We calculated the net spin moment per atom, formation energy and band gap of 9 crystals of space group Pmm2 that contain oxygen with PBE, using VASP, and collect the values below.

| crystal | net moment per atom (μB) | formation energy (eV/atom) | band gap (eV) |
|---|---|---|---|
| AlGaCo2Ag2O6 | 0.507 | -1.114 | 0.00 |
| TiRuPb2O6 | 0.097 | -1.635 | 0.00 |
| KTiSO | 0.250 | -1.668 | 0.00 |
| Mg3Mn2Cd3O8 | 0.619 | -1.675 | 0.00 |
| NbFeSn2O6 | 0.500 | -1.706 | 0.17 |
| TiVW2O10 | 0.045 | -2.271 | 0.00 |
| TiV3O8 | 0.250 | -2.526 | 0.00 |
| ZrHf2MoO8 | 0.167 | -2.999 | 0.51 |
| Zr11VO24 | 0.028 | -3.314 | 0.29 |

The table shows a tendency for the band gap to drop as the formation energy rises. Compare NbFeSn2O6 and TiV3O8: the formation energy is -1.706 eV/atom for NbFeSn2O6 and -2.526 eV/atom for TiV3O8, while the band gap is 0.17 eV and 0.00 eV. Against the tendency, the band gap of NbFeSn2O6 is larger.

Of all entries, AlGaCo2Ag2O6 has the highest formation energy, -1.114 eV/atom, and Zr11VO24 the lowest, -3.314 eV/atom. Among the 3 crystals that contain vanadium, the formation energy averages -2.704 eV/atom. Outside this group the average is -1.800 eV/atom.